**Selected crystals that contain antimony and their calculated longitudinal speed of sound, density and minimum optical phonon frequency**

For 7 crystals that contain antimony, the longitudinal speed of sound, density and minimum optical phonon frequency given here were obtained from calculations with PET-OMAD-S, performed in UPET 0.3.1.

| crystal | longitudinal speed of sound (km/s) | density (g/cm³) | min. optical phonon at Γ (cm⁻¹) |
|---|---|---|---|
| InAlSb2 (P-4m2) | 3.9 | 5.043 | 51.8 |
| Ga3SbAsP (Imm2) | 4.6 | 5.130 | 62.2 |
| SrMgCuSb2 (P3m1) | 3.5 | 5.218 | 58.2 |
| NaCdSb (P4/nmm) | 2.9 | 5.278 | 46.6 |
| CoSbS (P2_13) | 5.7 | 7.398 | 109.9 |
| Bi3Sb2Te5 (R-3m) | 2.8 | 8.062 | 37.2 |
| Ta6AlSb (Pm-3) | 4.4 | 14.598 | 93.4 |

Among the crystals in the table, CoSbS has the highest longitudinal speed of sound, at 5.7 km/s, and Bi3Sb2Te5 has the lowest longitudinal speed of sound, at 2.8 km/s. The table shows a tendency for the minimum optical phonon frequency to increase along with the longitudinal speed of sound, such that crystals with a higher longitudinal speed of sound mostly have a higher minimum optical phonon frequency. One deviation concerns InAlSb2 and SrMgCuSb2. The longitudinal speed of sound is higher for InAlSb2, at 3.9 km/s against 3.5 km/s, but the minimum optical phonon frequency of InAlSb2, 51.8 cm⁻¹, is lower than that of SrMgCuSb2, 58.2 cm⁻¹.